### Calculated Young's modulus, lattice parameter a, Debye temperature and elastic constant C33 of crystals of space group I4/m that contain nitrogen

Below are 9 crystals of space group I4/m that contain nitrogen with their Young's modulus, lattice parameter a, Debye temperature and elastic constant C33. All values are calculated, with MACE-MPA-0 in MACE.

```
crystal  Young's modulus (GPa)  a (Å)  elastic Debye temperature (K)  C33 (GPa)
Ti5CN4                  474.95  6.723                         940.41     588.59
Hf5CN4                  412.79  7.195                         505.00     564.87
ZrHf4N5                 332.42  7.192                         470.56     503.38
ZrTi4N5                 346.11  6.849                         745.04     501.23
Zr4HfN5                 329.79  7.265                         564.70     493.69
Hf4CrN5                 277.37  7.058                         435.82     419.90
Sc4AlN5                 365.57  6.992                         886.76     380.07
Sc4GaN5                 322.63  7.042                         775.63     353.60
Sc4InN5                 333.33  7.172                         750.41     349.11
```

As a rule, the Debye temperature falls as the lattice parameter a rises in this table, though not in every case. One deviation concerns Zr4HfN5 and Hf4CrN5: with 7.265 Å against 7.058 Å, Zr4HfN5 has the larger lattice parameter a, yet its Debye temperature, 564.70 K, is higher than the 435.82 K of Hf4CrN5.

The tendency likewise fails for Sc4GaN5 and ZrTi4N5. With 7.042 Å, Sc4GaN5 has the larger lattice parameter a of the two (ZrTi4N5: 6.849 Å), and still its Debye temperature of 775.63 K is higher than the 745.04 K of ZrTi4N5. In lattice parameter a, Hf4CrN5 and Sc4GaN5 are almost equal, at 7.058 Å and 7.042 Å. In Debye temperature they are not, at 435.82 K and 775.63 K.